## Crystals that contain magnesium: band gap, effective electron mass and effective hole mass

Values of band gap, effective electron mass and effective hole mass are given for 9 crystals that contain magnesium. All were calculated with PBEsol+D3 in GPAW 26.7.0. All structures had been relaxed with PBEsol before these calculations.

| crystal | band gap (eV) | electron mass (mₑ) | hole mass (mₑ) |
|---|---|---|---|
| CaMg2Sb2 (P-3m1) | 0.7 | 0.296 | 0.210 |
| MgZn2Te3 (P3m1) | 1.3 | 0.101 | 0.234 |
| Mg3ZnCd2Te6 (P31m) | 1.3 | 0.108 | 0.278 |
| Mg3Zn2CdTe6 (P31m) | 1.3 | 0.109 | 0.276 |
| MgZn2Se3 (P3m1) | 1.5 | 0.114 | 0.283 |
| Mg4TeSe3 (P3m1) | 1.5 | 0.177 | 0.466 |
| MgGeN2 (R-3m) | 2.4 | 0.394 | 0.687 |
| Mg2ZnO3 (P-3m1) | 3.1 | 0.307 | 1.068 |
| Mg2GeO4 (P-3m1) | 3.5 | 0.370 | 4.806 |

The largest band gap in the table belongs to Mg2GeO4 (3.5 eV), the smallest band gap to CaMg2Sb2 (0.7 eV). The table shows a tendency for the effective hole mass to be larger in crystals whose band gap is larger. Splitting the table into the 4 crystals that contain tellurium and the rest gives a mean band gap of 1.4 eV for the first group and 2.2 eV for the second.